### Table of mean nearest-neighbour distance and bulk modulus for crystals of space group Pm-3m

PBEsol calculations in the unnamed code give the mean nearest-neighbour distance and bulk modulus of the 8 crystals of space group Pm-3m listed here.

| crystal | mean nearest-neighbour distance (Å) | bulk modulus (GPa) |
|---|---|---|
| Na3LiH4 | 2.319 | 26 |
| La3YO | 2.758 | 58 |
| Ca3SnO | 2.585 | 60 |
| Al3InSe4 | 2.762 | 68 |
| Sc3CuO | 2.319 | 113 |
| SbO | 2.310 | 118 |
| VBe3O4 | 1.938 | 227 |
| Hf3InN4 | 2.280 | 238 |

As a rule, where the mean nearest-neighbour distance is larger, the bulk modulus is lower. One exception is Al3InSe4. Its mean nearest-neighbour distance is larger than that of Na3LiH4, 2.762 Å against 2.319 Å, but its bulk modulus is higher, 68 GPa against 26 GPa. Similar mean nearest-neighbour distance does not mean similar bulk modulus: Na3LiH4 and SbO have 2.319 Å and 2.310 Å, but 26 GPa and 118 GPa.